This table lists the maximum atomic spin moment and formation energy of 15 crystals that contain iron, as calculated with PBEsol in VASP 6.6.1. Mean atomic masses in the table follow from the formulas and are not results of the calculations.

| crystal | structure | max. spin moment of an atom (μB) | mean atomic mass (u) | formation energy (eV/atom) |
|---|---|---|---|---|
| MnFe3Co4B4 | Amm2 | 1.743 | 42 | -0.354 |
| ZnFeSb2 | P-3m1 | 0.978 | 91 | -0.006 |
| TaMnFe4 | P6_3mc | 3.000 | 77 | -0.120 |
| Fe2CoNiB2 | Pma2 | 1.710 | 42 | -0.318 |
| Fe2Co5 | C2/m | 2.441 | 58 | 0.041 |
| Fe2CoPd3 | Amm2 | 2.846 | 82 | 0.065 |
| Fe3Ge2Pb | P6/mmm | 1.244 | 87 | -0.014 |
| BaFe2P2Cl2 | C2/m | 1.341 | 55 | -0.665 |
| FeCoPdRh | Pmmm | 2.881 | 81 | 0.036 |
| Fe2Co3Ni3Pd | P31m | 2.548 | 63 | 0.049 |
| La2VFeS6 | Fm-3m | 2.021 | 58 | -1.257 |
| InFeMo | I4mm | 1.153 | 89 | 0.165 |
| Fe2CoPdB4 | Pm | 1.005 | 40 | -0.320 |
| ZrAlFe4 | F-43m | 1.585 | 57 | -0.341 |
| FeHSe2 | Pnnm | 0.718 | 54 | -0.184 |

Of all entries, TaMnFe4 has the largest maximum atomic spin moment, at 3.000 μB, and FeHSe2 the smallest, at 0.718 μB. There is no clear link between maximum atomic spin moment and formation energy among these crystals.